## Computed electron affinity and minimum direct gap of films with (11-20) faces

Listed below are 10 films with (11-20) faces. For each, the electron affinity and minimum direct gap were obtained by calculation with WC in SIESTA. The crystal structures had previously been relaxed with PBEsol.

```json
[
  {"crystal": "ZnBe3Se2S2(11-20)", "crystal structure": "R3m", "film": "3.6 Å", "electron affinity (eV)": 2.841, "minimum direct gap (eV)": 3.81},
  {"crystal": "LiNbO3(11-20)", "crystal structure": "R3c", "film": "5.1 Å", "electron affinity (eV)": 2.745, "minimum direct gap (eV)": 3.49},
  {"crystal": "AlCuO2(11-20)", "crystal structure": "P6_3/mmc", "film": "5.7 Å", "electron affinity (eV)": 3.363, "minimum direct gap (eV)": 1.67},
  {"crystal": "Li3AgPCl(11-20)", "crystal structure": "R3m", "film": "3.5 Å", "electron affinity (eV)": 1.758, "minimum direct gap (eV)": 1.57},
  {"crystal": "AlGaSbAs(11-20)", "crystal structure": "P3m1", "film": "8.4 Å", "electron affinity (eV)": 3.757, "minimum direct gap (eV)": 1.29},
  {"crystal": "Tl3AsSe3(11-20)", "crystal structure": "R3m", "film": "9.8 Å", "electron affinity (eV)": 3.495, "minimum direct gap (eV)": 1.08},
  {"crystal": "ZrHgS3(11-20)", "crystal structure": "R-3c", "film": "9.9 Å", "electron affinity (eV)": 5.006, "minimum direct gap (eV)": 1.06},
  {"crystal": "Ge(11-20)", "crystal structure": "P6_3/mmc", "film": "12.0 Å, H-capped", "electron affinity (eV)": 3.299, "minimum direct gap (eV)": 1.06},
  {"crystal": "SnPb4TeSe4(11-20)", "crystal structure": "R3m", "film": "6.5 Å", "electron affinity (eV)": 4.019, "minimum direct gap (eV)": 0.58},
  {"crystal": "VGaC2(11-20)", "crystal structure": "P6_3mc", "film": "8.2 Å", "electron affinity (eV)": 3.921, "minimum direct gap (eV)": 0.48}
]
```

The electron affinity ranges from 1.758 eV for Li3AgPCl(11-20) to 5.006 eV for ZrHgS3(11-20). A larger electron affinity goes, as a rule, with a smaller minimum direct gap. The tendency does not hold for AlGaSbAs(11-20) and Ge(11-20). With an electron affinity of 3.757 eV, AlGaSbAs(11-20) exceeds Ge(11-20) (3.299 eV), but the minimum direct gap of AlGaSbAs(11-20), 1.29 eV, is larger than that of Ge(11-20), 1.06 eV.